This table contains 14 crystals that contain niobium with their formation energy and mean nearest-neighbour distance, calculated with PBEsol in VASP.

| crystal | structure | formation energy (eV/atom) | mean nearest-neighbour distance (Å) |
|---|---|---|---|
| NbNO | P2_1/c | −1.925 | 2.00 |
| NbVAg6O8 | C2 | −1.162 | 1.93 |
| NbAlCuPt | F-43m | −0.434 | 2.68 |
| NbV2WSi4 | Pmm2 | −0.321 | 2.55 |
| Nb3Pd4WSi4 | Pm | −0.646 | 2.48 |
| Ta3NbCo8 | P3m1 | −0.242 | 2.47 |
| MgNb3 | Pm-3n | 0.283 | 2.69 |
| HfNbN2 | C2 | −1.624 | 2.18 |
| TaNbC2 | P2/m | −0.661 | 2.21 |
| ZrTaNb4N6 | P3m1 | −1.321 | 2.19 |
| ZrNb2SiO8 | Pmm2 | −2.579 | 1.96 |
| TiNbSi | P3m1 | −0.116 | 2.53 |
| TiNbMo2 | C2/m | −0.080 | 2.70 |
| NbAlOs2 | Heusler | −0.454 | 2.67 |

Formation energy and mean nearest-neighbour distance tend to rise together across the table. The tendency does not hold for Ta3NbCo8 compared with NbAlOs2. Although Ta3NbCo8 has the higher formation energy (−0.242 eV/atom, against −0.454 eV/atom for NbAlOs2), its mean nearest-neighbour distance of 2.47 Å is smaller than the 2.67 Å of NbAlOs2. Of all entries, TiNbMo2 has the largest mean nearest-neighbour distance, at 2.70 Å, and NbVAg6O8 the smallest, at 1.93 Å.

Some of these crystals exist only on paper. Calculations of this kind cannot show which of them can be made.